The band gap, density and c/a ratio given here for 12 crystals that contain cadmium were obtained by calculation, using PBEsol as implemented in the unnamed code.

```
crystal                 band gap (eV)  density (g/cm³)   c/a
CdSiP2 (chalcopyrite)            1.24             4.02  1.86
CdIn2Se4 (P-42m)                 0.88             5.53  1.02
CdTiO3 (R-3)                     3.02             5.92  2.83
CdGa2Te4 (I-4)                   1.13             5.76  1.93
Al2CdS4 (I-4)                    2.82             3.16  1.84
CdCu2GeSe4 (I-42m)               0.00             5.76  1.92
CdGeAs2 (chalcopyrite)           0.13             5.57  1.90
CdS (wurtzite)                   1.09             4.86  1.63
CdIn2Te4 (I-4)                   0.80             5.87  1.99
CaCd2P2 (P-3m1)                  0.88             5.01  1.63
Ti2CdC (P6_3/mmc)                0.00             6.28  4.68
CdI2 (CdI2 type)                 2.17             6.22  1.58
```

Comparing the band gap with the density across the table, no clear pattern appears.